The table lists Fermi velocities for 9 crystals of two elements, calculated with WC in Quantum ESPRESSO. Geometries come from an earlier relaxation with PBEsol. The mean atomic mass follows directly from the formula and is not a calculated value.

| crystal | structure | mean Fermi velocity (×10⁵ m/s) | mean atomic mass (u) |
|---|---|---|---|
| SiGe | NiAs type | 11.021 | 50.36 |
| LiC | WC type | 8.883 | 9.48 |
| CrSb | NiAs type | 4.618 | 86.88 |
| CuIr | Cmmm | 3.935 | 127.88 |
| HfSn | CsCl type | 3.709 | 148.60 |
| LiC | zinc blende | 3.594 | 9.48 |
| MnCo | P4/mmm | 3.594 | 56.94 |
| MnNi3 | Cu3Au type | 2.340 | 57.75 |
| CoRh2 | fluorite | 2.014 | 88.25 |

The Fermi velocity and the mean atomic mass show no clear relation in this table. The Fermi velocity ranges from 2.014 ×10⁵ m/s for CoRh2 to 11.021 ×10⁵ m/s for SiGe.